This table lists 11 crystals of three elements together with their density, formation energy and mean nearest-neighbour distance, each computed with PBEsol as implemented in the unnamed code.

```
crystal,structure,density (g/cm³),formation energy (eV/atom),mean nearest-neighbour distance (Å)
TaCo2Mo,Cmmm,12.55,-0.0599,2.624
AuPdSb,P4/nmm,11.45,-0.0979,2.699
PdPt3Si4,P-1,11.28,-0.7164,2.423
HfCuN2,I4_1/amd,9.98,-0.7496,2.120
ThPSe,P4/nmm,8.45,-1.4799,2.919
NiPdSn4,P4/mmm,8.40,-0.3252,2.717
Zr6ZnSb2,P-62m,7.43,-0.5832,2.836
NaTaO3,R-3,6.50,-2.6776,2.006
SrCuSb,P6_3/mmc,6.00,-0.7090,2.846
Sr2MnO4,I4/mmm,5.60,-2.5464,2.065
CaTiO3,cubic perovskite,3.98,-3.1844,2.080
```

TaCo2Mo shows the highest density of the set (12.55 g/cm³). At the other end lies CaTiO3, with 3.98 g/cm³. A higher density is, for the most part, accompanied by a higher formation energy. One exception is PdPt3Si4 relative to NiPdSn4. The density is 11.28 g/cm³ for PdPt3Si4 and 8.40 g/cm³ for NiPdSn4, but the formation energy of PdPt3Si4, -0.7164 eV/atom, is lower than the -0.3252 eV/atom of NiPdSn4.